# Films with (110) faces, calculated minimum direct gap and ionisation energy

This page collects calculated minimum direct gap and ionisation energy for 8 films with (110) faces. The calculations were carried out in GPAW at the PBEsol level.

```
crystal       crystal structure                    film  minimum direct gap (eV)  ionisation energy (eV)
CaMgTe2(110)                  –  9 Å, Mg at the surface                      0.9                   5.106
CdTe(110)           zinc blende                  13.9 Å                      1.2                   5.239
RbInS2(110)               I-42d                  10.4 Å                      2.1                   5.148
RbH(110)              rock salt                  10.5 Å                      2.3                   3.139
Hg2TeSe(110)             Pmc2_1                   3.9 Å                      1.0                   5.164
InAlN2(110)               I-42d                   5.0 Å                      0.8                   5.095
HgS(110)            zinc blende                  18.7 Å                      0.2                   5.503
Zn5S3O2(110)                  –  10 Å, O at the surface                      1.2                   5.508
```

The minimum direct gap cannot be told from the ionisation energy here, since no clear relation between the two is found.